**A table of Drude plasma energy and Fermi velocity for crystals of space group F-43m**

The table below lists the Drude plasma energy and Fermi velocity of 12 crystals of space group F-43m, and every value in it was calculated with PBE in GPAW 26.7.0.

| crystal | Drude plasma energy (eV) | mean Fermi velocity (×10⁵ m/s) |
|---|---|---|
| AlNiCu2 | 7.68 | 7.959 |
| GaAg2Pt | 7.64 | 10.249 |
| Li2GaAu | 7.49 | 10.187 |
| Li2AlAg | 7.48 | 9.875 |
| Li2GaPt | 7.21 | 8.494 |
| Li2CuGe | 6.74 | 9.185 |
| Mg2GaPt | 6.73 | 10.159 |
| Li2AuGe | 6.56 | 9.576 |
| Li2GaRh | 6.33 | 7.607 |
| TaAlWMo | 5.29 | 3.415 |
| AlCu2Ru | 4.63 | 4.931 |
| AlCu2Mo | 3.88 | 2.787 |

Reading down the column, we find that the Fermi velocity is highest for GaAg2Pt, at 10.249 ×10⁵ m/s, and lowest for AlCu2Mo, at 2.787 ×10⁵ m/s. As a rule of thumb for this table, a higher Drude plasma energy mostly comes with a higher Fermi velocity, even if not every pair of crystals follows it. Not every pair follows the trend, however. AlNiCu2 has a higher Drude plasma energy than Mg2GaPt, with 7.68 eV compared with 6.73 eV, but its Fermi velocity of 7.959 ×10⁵ m/s is lower than the 10.159 ×10⁵ m/s of Mg2GaPt. It can also help to split the table into groups. The 5 crystals that contain aluminium have a mean Fermi velocity of 5.793 ×10⁵ m/s, while the rest have a mean of 9.351 ×10⁵ m/s.